# Calculated outward shift of the neighbours and maximum shift of a host atom for nitrogen vacancies in crystals that contain nitrogen

The table lists outward shift of the neighbours and maximum shift of a host atom for 8 nitrogen vacancies in crystals that contain nitrogen. All values were calculated at the GFN1-xTB level with tblite.

| crystal | crystal structure | defect | mean outward shift of neighbours (Å) | max. shift of a host atom (Å) |
|---|---|---|---|---|
| GaN | wurtzite | N vacancy, +3.6% biaxial strain in the (0001) plane, cell of 35 atoms | −0.168 | 0.2 |
| HfTi3N4 | Pmmm | N vacancy (site 2 of 3), cell of 31 atoms | −0.073 | 0.2 |
| ZrTi7N4 | Amm2 | N vacancy (site 2 of 3), cell of 23 atoms | −0.025 | 0.1 |
| Si5GeN8 | Pm | N vacancy (site 8 of 8), cell of 27 atoms | −0.061 | 0.1 |
| Ti2N | P4_2/mnm | N vacancy, cell of 23 atoms | −0.023 | 0.1 |
| TiN | rock salt | N vacancy, cell of 31 atoms | −0.078 | 0.1 |
| Ti8CN3 | P-4m2 | N vacancy (site 2 of 2), cell of 23 atoms | −0.025 | 0.1 |
| Ti2CN | R-3m | N vacancy, cell of 27 atoms | −0.011 | 0.0 |

The largest outward shift of the neighbours in the table belongs to the N vacancy in Ti2CN, at −0.011 Å. The smallest belongs to the N vacancy in GaN, at −0.168 Å. A larger maximum shift of a host atom mostly goes with a smaller outward shift of the neighbours here. An example against the trend: the N vacancy in HfTi3N4 has a maximum shift of a host atom of 0.2 Å, the N vacancy in TiN one of 0.1 Å. The outward shift of the neighbours of the N vacancy in HfTi3N4 is −0.073 Å, which is larger than −0.078 Å for the N vacancy in TiN.